**Crystals that contain tellurium and their densities of states near the Fermi level**

Below you'll find the densities of states near the Fermi level of 18 crystals that contain tellurium. Everything was calculated in VASP 6.6.1 at the r2SCAN+rVV10 level. All structures had already been relaxed with PBE+D3(BJ) before these calculations. Just to be clear, the mean atomic mass comes from the formula, not from the calculations.

```
crystal      structure  DOS within 0.2 eV of the Fermi level (states/eV per atom)  mean atomic mass (u)
Re2Te3Se          P3m1                                                       0.45                   139
HfTeSe           P-3m1                                                       0.15                   128
Ta2TeSe2S         P3m1                                                       0.77                   113
HfTeSe           P-6m2                                                       0.26                   128
SnTeS            P-3m1                                                       0.38                    93
ZrHfTe2Se2        C2/m                                                       0.14                   114
Ge2TeSeS2         P3m1                                                       0.38                    69
Pt3Te2Se4        P-3m1                                                       0.32                   128
CuTe2C2N2         C2/m                                                       0.11                    53
Ga2Sb2Te5Se         Cm                                                       0.33                   110
TiTeS            P-3m1                                                       0.37                    69
IrTe2             C2/m                                                       0.17                   149
Mo4Te3            R-3m                                                       0.72                   110
ZrHfTe2Se2          Pm                                                       0.16                   114
ZrSn2Te3Se3       P3m1                                                       0.25                   105
TaPtTe4           P2/m                                                       0.57                   148
HfPtTe4           P2/m                                                       0.29                   147
GaHgTeSe         P-6m2                                                       0.28                   119
```

Sorting by mean atomic mass doesn't put density of states near the Fermi level in any recognisable order here. Of the crystals listed, 5 contain hafnium. Their density of states near the Fermi level averages 0.20 states/eV per atom, against 0.39 states/eV per atom for the remaining ones. The mean atomic mass of IrTe2 is 149 u, that of TaPtTe4 is 148 u, so hardly any difference. Their density of states near the Fermi level, though, is 0.17 states/eV per atom versus 0.57 states/eV per atom. Not all of these crystals are known to be makeable. Some exist only on paper, and calculations like these don't settle the question.